The table below lists the change in volume per atom, distance to the site's neighbours and substitution energy of 7 tantalum-doped crystals, all calculated with rVV10 in the unnamed code.

| crystal | crystal structure | defect | change in volume (%) | mean distance to neighbours (Å) | substitution energy (eV) |
|---|---|---|---|---|---|
| W3MoTe4Se4 | Pm | Ta-doped, cell of 24 atoms | -0.526 | 2.76 | -0.789 |
| W4Te3Se5 | Pm | Ta-doped, cell of 24 atoms | 0.560 | 2.67 | -0.776 |
| CrMo3Se4S4 | P3m1 | Ta-doped, cell of 36 atoms | 0.338 | 2.48 | -0.733 |
| NbMoTe2Se2 | P-6m2 | Ta-doped, cell of 24 atoms | 0.265 | 2.64 | 0.169 |
| ZrHf3S8 | P-3m1 | Ta-doped, cell of 36 atoms | -1.137 | 2.52 | 2.130 |
| Hf3Te2S4 | P3m1 | Ta-doped, cell of 36 atoms | -1.183 | 2.54 | 2.282 |
| InSe | P6_3/mmc | Ta-doped, cell of 32 atoms | -1.645 | 2.59 | 4.343 |

Of the crystals in the table, Ta-doped InSe has the highest substitution energy, at 4.343 eV, and Ta-doped W3MoTe4Se4 the lowest, at -0.789 eV. Crystals with a larger change in volume per atom mostly show a lower substitution energy, even if a few do not follow this pattern. A counterexample is provided by Ta-doped CrMo3Se4S4 and Ta-doped W3MoTe4Se4. With a change in volume per atom of 0.338 %, Ta-doped CrMo3Se4S4 lies above Ta-doped W3MoTe4Se4 at -0.526 %, but its substitution energy, at -0.733 eV, is higher than the -0.789 eV found for Ta-doped W3MoTe4Se4. A useful split is between the 3 crystals that contain molybdenum and the others. The mean substitution energy is -0.451 eV for the former and 1.995 eV for the latter.